Lattice parameter b, lattice parameter a and degree of spin polarisation near the Fermi level of crystals of space group Pmmm that contain oxygen, computed values

The lattice parameter b, lattice parameter a and degree of spin polarisation near the Fermi level of the 6 crystals of space group Pmmm that contain oxygen in the following table are calculated values, obtained with PBEsol as implemented in VASP. The mean atomic mass is fixed by the formula of each crystal and is therefore not a calculated quantity.

| crystal | b (Å) | a (Å) | degree of spin polarisation (%) | mean atomic mass (u) |
|---|---|---|---|---|
| KHf2FeO6 | 4.037 | 4.0140 | 66.4 | 54.79 |
| SrCaZrCrO6 | 5.540 | 3.9909 | 100.0 | 36.69 |
| Fe4Co4CO | 3.725 | 3.7206 | 40.8 | 48.71 |
| Cd4Fe4CO | 4.113 | 4.0607 | 66.9 | 70.10 |
| Zn4Fe4CO | 3.873 | 3.8254 | 53.7 | 51.29 |
| Sr2CaFeO4 | 4.252 | 3.4141 | 29.3 | 41.89 |

There is a general tendency for the degree of spin polarisation near the Fermi level to be higher in crystals whose lattice parameter a is larger. KHf2FeO6 and SrCaZrCrO6 go against this: KHf2FeO6 has the larger lattice parameter a of the two (4.0140 Å against 3.9909 Å), yet its degree of spin polarisation near the Fermi level is lower (66.4 % against 100.0 %). Similar lattice parameters a, 4.0140 Å for KHf2FeO6 and 3.9909 Å for SrCaZrCrO6, go here with distinctly different degrees of spin polarisation near the Fermi level, 66.4 % and 100.0 %.